This table gives calculated values of the ionisation energy and band gap for 13 films that contain oxygen, obtained with HSE06@PBE in GPAW 26.7.0. The structures were not relaxed with the method used here but were obtained earlier with PBE.

| crystal | crystal structure | film | ionisation energy (eV) | band gap (eV) |
|---|---|---|---|---|
| HfO2(100) | P4_2/nmc | 14.4 Å | 7.088 | 5.56 |
| LaAgO2(11-20) | R-3m | 3.8 Å | 5.755 | 4.05 |
| TaNbO5(010) | P2_1/m | 3.9 Å | 7.993 | 4.69 |
| Li2TaSbO6(11-20) | R-3 | 10.4 Å | 8.419 | 3.96 |
| AlInO3(11-20) | R3c | 10.4 Å | 7.858 | 3.21 |
| Li2TaNbO6(11-20) | R-3 | 10.4 Å | 8.019 | 5.14 |
| LiInO2(001) | I4_1/amd | 9.5 Å | 6.448 | 2.42 |
| LiAlO2(11-20) | R-3m | 5.7 Å | 7.335 | 5.17 |
| GeSnO4(001) | P2_1/c | 5.0 Å | 8.703 | 2.33 |
| PbSbBrO2(100) | I4mm | 7.9 Å | 6.228 | 2.88 |
| NaLaSeO(11-20) | R3m | 6.0 Å | 4.866 | 2.64 |
| BaSrO2(110) | P4/mmm | 13.6 Å | 4.258 | 3.27 |
| HfSn3O8(010) | Cmmm | 10.3 Å | 8.509 | 2.79 |

The table shows no clear relation between band gap and ionisation energy. Averaged over the 3 crystals that contain tantalum, the band gap is 4.60 eV, compared with 3.43 eV for the rest. HfO2(100) has the largest band gap in the table (5.56 eV). The smallest band gap is found for GeSnO4(001) (2.33 eV).